## Table of mean nearest-neighbour distance and density: crystals that contain molybdenum

Using SIESTA 5.4.2 at the LDA level, I obtained the mean nearest-neighbour distance and density of 12 crystals that contain molybdenum, as listed below.

```
crystal            mean nearest-neighbour distance (Å)  density (g/cm³)
TaMoSeS3 (P3m1)                                 2.4402             6.89
WMoTeSe3 (P3m1)                                 2.5666             8.58
AlMoN2 (P-3m1)                                  2.0426             6.99
HfTi2Mo3N6 (P3m1)                               2.1431             9.08
Cu7Mo6 (R-3m)                                   2.4485            10.27
NbW2MoTe3S5 (Pm)                                2.4891             7.58
VMo3N4 (P2/m)                                   2.0997             8.77
CrMo2N3 (P-3m1)                                 2.0784             8.72
Mo6SnS8 (R-3)                                   2.4108             5.97
MoSn2Te6 (R-3)                                  2.7741             7.04
W3MoSe2S6 (Imm2)                                2.4119             7.81
ZrHfTiMoO8 (P2)                                 1.9701             5.90
```

The density ranges from 5.90 g/cm³ for ZrHfTiMoO8 up to 10.27 g/cm³ for Cu7Mo6. The density and the mean nearest-neighbour distance do not appear to be related in any clear way here. Because LDA usually gives slightly smaller volumes than measured, the densities it gives are usually slightly too high. Whether all of these crystals can be made is not something these calculations show, and some exist only on paper.